The table below lists the lattice parameter a and density of 7 crystals of space group P4mm that contain cadmium, all calculated with PBEsol in SIESTA.

```
crystal        a (Å)  density (g/cm³)
MgCdGe2O4      3.710            4.637
Mn2AlInCd2Cu2  2.961            8.164
MnAlCdCu       2.851            7.491
MnInCdCu       3.071            8.790
ZnAlCd         2.897            6.330
Hf2CdAg        3.151           12.037
MgCdPb2O4      4.026            7.881
```

The lattice parameter a is largest for MgCdPb2O4 (4.026 Å) and smallest for MnAlCdCu (2.851 Å). In this table there is no clear relation between the density and the lattice parameter a. Taking the 3 crystals that contain aluminium on their own, we find a mean lattice parameter a of 2.903 Å. For the remainder the mean is 3.490 Å.